The table below lists the minimum direct gap, electron affinity and ionisation energy of 10 single layers that contain selenium, all calculated with r2SCAN in GPAW 26.7.0. Before these calculations, the structures had been relaxed with a different method, PBE.

```
crystal    minimum direct gap (eV)  electron affinity (eV)  ionisation energy (eV)
PtPbSe4                      0.620                   5.445                     5.6
Bi2Te2Se                     1.435                   4.573                     5.7
Sc2Se2S                      2.260                   5.114                     6.8
Bi2Se3                       1.516                   5.071                     6.2
Sb2Se3                       1.044                   4.909                     5.7
As2Se3                       1.050                   4.510                     5.4
TiTeSe                       0.488                   5.332                     5.8
Bi2Se2S                      1.491                   5.067                     6.3
GeBiSbSe4                    1.184                   4.733                     5.7
InGeBiSe4                    1.092                   4.986                     5.9
```

Of all the entries, TiTeSe has the smallest minimum direct gap (0.488 eV), while Sc2Se2S has the largest (2.260 eV). Minimum direct gap and ionisation energy broadly move in the same direction in this set: a larger minimum direct gap tends to come with a higher ionisation energy. For As2Se3 and TiTeSe, the minimum direct gap is 1.050 eV and 0.488 eV, and the ionisation energy is 5.4 eV and 5.8 eV. Here the crystal with the larger minimum direct gap has the lower ionisation energy, against the tendency.